# Effective hole mass and minimum direct gap calculated for crystals that contain germanium

The following table gives effective hole mass and minimum direct gap for 11 crystals that contain germanium. The values were obtained with r2SCAN, as implemented in VASP. The structures used here had been relaxed with rev-vdW-DF2 in a previous step. The column with the mean atomic mass follows from the formula alone. The calculations leave open whether all of these crystals can be made. Some of them have only been proposed on paper.

| crystal | structure | mean atomic mass (u) | hole mass (mₑ) | minimum direct gap (eV) |
|---|---|---|---|---|
| Zn7GeO8 | Cm | 41 | 1.80 | 1.42 |
| In2Ge2O5 | P-3m1 | 51 | 1.24 | 0.66 |
| Ge4TeSe2S | Pm | 76 | 0.49 | 0.83 |
| ScGe2SbSe5 | P3m1 | 79 | 0.47 | 0.76 |
| GeS | Pnma | 52 | 0.46 | 1.37 |
| GeBi2Te4 | R3m | 143 | 0.38 | 0.42 |
| ScGeBiTe4 | R3m | 120 | 0.21 | 0.84 |
| GeBi3SbSe7 | P3m1 | 115 | 0.18 | 0.43 |
| GeBi2Te3Se | R3m | 136 | 0.17 | 0.43 |
| Ge4Te3S | Pm | 88 | 0.09 | 0.39 |
| GeBi2Sb2Te7 | P-3m1 | 136 | 0.05 | 0.36 |

As a tendency, the minimum direct gap is larger for the crystals with a larger effective hole mass. The tendency fails for In2Ge2O5 and GeS. Although In2Ge2O5 has the larger effective hole mass, 1.24 mₑ against 0.46 mₑ, its minimum direct gap of 0.66 eV is smaller than the 1.37 eV of GeS. ScGeBiTe4 and ScGe2SbSe5 form another exception. Although ScGe2SbSe5 has the larger effective hole mass of the two, at 0.47 mₑ compared with 0.21 mₑ, its minimum direct gap of 0.76 eV is smaller than the 0.84 eV of ScGeBiTe4. The largest minimum direct gap belongs to Zn7GeO8 (1.42 eV). The smallest belongs to GeBi2Sb2Te7 (0.36 eV). The mean minimum direct gap is 0.50 eV for the 5 crystals that contain bismuth and 0.91 eV for all others.